**A table of electron affinity, ionisation energy and band gap for films with (110) faces**

Below are calculated values of the electron affinity, ionisation energy and band gap for 6 films with (110) faces, obtained with MS2 in GPAW 26.7.0. The crystal structures had been relaxed beforehand with r2SCAN.

| crystal | crystal structure | film | electron affinity (eV) | ionisation energy (eV) | band gap (eV) |
|---|---|---|---|---|---|
| LiCl(110) | rock salt | 3.6 Å | 1.5 | 7.3 | 5.79 |
| Li2Se(110) | antifluorite | 12.8 Å | 1.8 | 5.4 | 3.66 |
| AlN(110) | zinc blende | 10.8 Å | 2.7 | 5.6 | 2.87 |
| LiGaSe2(110) | I-42d | 10.4 Å | 3.4 | 6.2 | 2.83 |
| SnC(110) | zinc blende | 7.2 Å, H-capped | 2.5 | 4.7 | 2.20 |
| TiRhAs(110) | half-Heusler | 4.1 Å | 3.8 | 4.2 | 0.39 |

There is a general tendency for the electron affinity to be smaller where the band gap is larger. AlN(110) and SnC(110) run against this tendency. Although the band gap of AlN(110) is larger, 2.87 eV as against 2.20 eV, its electron affinity (2.7 eV) is larger than that of SnC(110) (2.5 eV). The electron affinity is largest for TiRhAs(110) (3.8 eV) and smallest for LiCl(110) (1.5 eV). The mean electron affinity is 2.2 eV among the 3 crystals that contain lithium and 3.0 eV among those that do not.